We calculated the density, formation energy and minimum direct gap of 10 crystals that contain nitrogen with r2SCAN+D3(BJ)-ATM, running the calculations in the unnamed plane-wave code. The table gathers the results.

```
crystal   structure  density (g/cm³)  formation energy (eV/atom)  minimum direct gap (eV)
TaNO         P2_1/c            11.00                      −2.208                     2.58
Hf3N4         I-43d             9.18                      −1.689                     2.32
HfAlCN         P3m1             8.67                      −0.518                     0.38
YGa6InN8       C2/m             7.21                      −0.318                     0.32
ScInN2       P4/mmm             6.52                      −1.059                     1.42
AlCdNO       Pmc2_1             5.56                      −1.501                     1.96
ZnAlNO       Pmc2_1             4.64                      −1.714                     2.93
ScAlN2         R-3m             4.26                      −1.793                     3.03
HC4IN           P-1             2.96                       0.175                     1.54
AlBPN         P-6m2             2.30                      −0.574                     0.74
```

For minimum direct gap, the table runs from 0.32 eV for YGa6InN8 up to 3.03 eV for ScAlN2. As a rough rule, crystals with a higher formation energy tend to have a smaller minimum direct gap.

HC4IN and HfAlCN run against this tendency. HC4IN has the higher formation energy of the two (0.175 eV/atom and −0.518 eV/atom), while its minimum direct gap is larger (1.54 eV and 0.38 eV). Group the crystals by whether they contain oxygen. The 3 that do have a mean minimum direct gap of 2.49 eV, the others one of 1.39 eV.